**Results for films with (001) faces: surface energy, mean nearest-neighbour distance, density of states near the Fermi level and work function**

For 11 films with (001) faces, the surface energy, mean nearest-neighbour distance, density of states near the Fermi level and work function were calculated with LDA in VASP 6.6.1 and are given below.

```json
[
  {"crystal": "YAs(001)", "crystal structure": "rock salt", "film": "17.5 Å", "surface energy (J/m²)": 0.847, "mean nearest-neighbour distance (Å)": 2.8232, "DOS within 0.2 eV of the Fermi level (states/eV per atom)": 0.114, "work function (eV)": 4.4},
  {"crystal": "Ni2SiGe(001)", "crystal structure": "P2_1", "film": "9.1 Å", "surface energy (J/m²)": 1.038, "mean nearest-neighbour distance (Å)": 2.2721, "DOS within 0.2 eV of the Fermi level (states/eV per atom)": 0.300, "work function (eV)": 4.8},
  {"crystal": "TiN(001)", "crystal structure": "rock salt", "film": "18.8 Å", "surface energy (J/m²)": 1.654, "mean nearest-neighbour distance (Å)": 2.0515, "DOS within 0.2 eV of the Fermi level (states/eV per atom)": 0.385, "work function (eV)": 3.2},
  {"crystal": "TiGe2(001)", "crystal structure": "Fddd", "film": "10.9 Å", "surface energy (J/m²)": 1.860, "mean nearest-neighbour distance (Å)": 2.5959, "DOS within 0.2 eV of the Fermi level (states/eV per atom)": 0.739, "work function (eV)": 4.3},
  {"crystal": "VO2(001)", "crystal structure": "P4_2/mnm", "film": "4.1 Å", "surface energy (J/m²)": 1.911, "mean nearest-neighbour distance (Å)": 1.8009, "DOS within 0.2 eV of the Fermi level (states/eV per atom)": 0.630, "work function (eV)": 4.9},
  {"crystal": "Be3Cu(001)", "crystal structure": "C2/m", "film": "19.3 Å", "surface energy (J/m²)": 2.442, "mean nearest-neighbour distance (Å)": 2.1752, "DOS within 0.2 eV of the Fermi level (states/eV per atom)": 0.153, "work function (eV)": 4.6},
  {"crystal": "PtMo(001)", "crystal structure": "Pmma", "film": "19.6 Å", "surface energy (J/m²)": 2.631, "mean nearest-neighbour distance (Å)": 2.6922, "DOS within 0.2 eV of the Fermi level (states/eV per atom)": 0.760, "work function (eV)": 5.4},
  {"crystal": "Ti2Ag(001)", "crystal structure": "I4/mmm", "film": "11.8 Å", "surface energy (J/m²)": 3.034, "mean nearest-neighbour distance (Å)": 2.7887, "DOS within 0.2 eV of the Fermi level (states/eV per atom)": 1.591, "work function (eV)": 4.3},
  {"crystal": "Co2C(001)", "crystal structure": "Pnnm", "film": "5.7 Å", "surface energy (J/m²)": 3.433, "mean nearest-neighbour distance (Å)": 1.8196, "DOS within 0.2 eV of the Fermi level (states/eV per atom)": 1.543, "work function (eV)": 5.5},
  {"crystal": "Ru(001)", "crystal structure": "fcc", "film": "7.5 Å", "surface energy (J/m²)": 3.544, "mean nearest-neighbour distance (Å)": 2.5514, "DOS within 0.2 eV of the Fermi level (states/eV per atom)": 1.382, "work function (eV)": 5.3},
  {"crystal": "AgW2(001)", "crystal structure": "Fmmm", "film": "13.9 Å", "surface energy (J/m²)": 4.149, "mean nearest-neighbour distance (Å)": 2.6714, "DOS within 0.2 eV of the Fermi level (states/eV per atom)": 0.789, "work function (eV)": 5.9}
]
```

In this set, knowing the mean nearest-neighbour distance gives no useful indication of the work function. The largest mean nearest-neighbour distance belongs to YAs(001) and the smallest mean nearest-neighbour distance to VO2(001).